This table reports calculated formation energy, density of states near the Fermi level and Fermi velocity for 10 crystals that contain tungsten. The calculations used r2SCAN in the unnamed code.

```
crystal,structure,formation energy (eV/atom),DOS within 0.2 eV of the Fermi level (states/eV per atom),mean Fermi velocity (×10⁵ m/s)
TaWC2,P4/mmm,-0.243,0.39,8.7
WSi2,P6/mmm,0.421,0.41,8.6
WMo,P2_1/m,-0.003,0.46,7.9
Ta2W,I4/mmm,-0.076,0.88,5.4
CoW,Pmma,0.206,0.80,4.2
V3W,P4/mmm,-0.039,1.36,4.0
Ti2TaW,Heusler,0.135,1.74,4.0
AlWC2,P3m1,0.209,0.42,3.2
VWSiC,Pmm2,-0.079,0.53,2.9
TiCuPtW,P4mm,-0.177,0.96,2.2
```

WSi2 has the highest formation energy in the table (0.421 eV/atom), and TaWC2 the lowest formation energy (-0.243 eV/atom). The table reveals no consistent connection between Fermi velocity and formation energy. With almost equal Fermi velocity, 8.7 ×10⁵ m/s for TaWC2 and 8.6 ×10⁵ m/s for WSi2, the two crystals still differ markedly in formation energy, at -0.243 eV/atom and 0.421 eV/atom.